The transverse speed of sound, longitudinal speed of sound, Young's modulus and Poisson's ratio of 7 crystals of three elements were calculated with PBEsol+D3(BJ)-ATM, using the unnamed plane-wave code, and are collected in the table.

```json
[
  {"crystal": "YAlO3", "structure": "cubic perovskite", "transverse speed of sound (km/s)": 5.26, "longitudinal speed of sound (km/s)": 8.8, "Young's modulus (GPa)": 375, "Poisson's ratio": 0.2181},
  {"crystal": "CaMg2Sb2", "structure": "P-3m1", "transverse speed of sound (km/s)": 2.69, "longitudinal speed of sound (km/s)": 4.6, "Young's modulus (GPa)": 74, "Poisson's ratio": 0.2356},
  {"crystal": "NaMgAs", "structure": "P4/nmm", "transverse speed of sound (km/s)": 2.75, "longitudinal speed of sound (km/s)": 4.7, "Young's modulus (GPa)": 59, "Poisson's ratio": 0.2487},
  {"crystal": "NaMgP", "structure": "P4/nmm", "transverse speed of sound (km/s)": 3.49, "longitudinal speed of sound (km/s)": 6.0, "Young's modulus (GPa)": 65, "Poisson's ratio": 0.2488},
  {"crystal": "Zn3HgTe4", "structure": "P-43m", "transverse speed of sound (km/s)": 1.77, "longitudinal speed of sound (km/s)": 3.5, "Young's modulus (GPa)": 55, "Poisson's ratio": 0.3266},
  {"crystal": "HgZnTe2", "structure": "P-4m2", "transverse speed of sound (km/s)": 1.58, "longitudinal speed of sound (km/s)": 3.2, "Young's modulus (GPa)": 48, "Poisson's ratio": 0.3427},
  {"crystal": "ZrGeO4", "structure": "I-4m2", "transverse speed of sound (km/s)": 3.26, "longitudinal speed of sound (km/s)": 7.1, "Young's modulus (GPa)": 149, "Poisson's ratio": 0.3656}
]
```

For the majority of entries, a higher longitudinal speed of sound is accompanied by a higher Young's modulus. Comparing NaMgAs with CaMg2Sb2 gives a counterexample. The longitudinal speed of sound of NaMgAs (4.7 km/s) exceeds that of CaMg2Sb2 (4.6 km/s), while the Young's modulus of NaMgAs (59 GPa) is lower than that of CaMg2Sb2 (74 GPa). The lowest Young's modulus in the table is that of HgZnTe2 (48 GPa), and the highest Young's modulus is that of YAlO3 (375 GPa).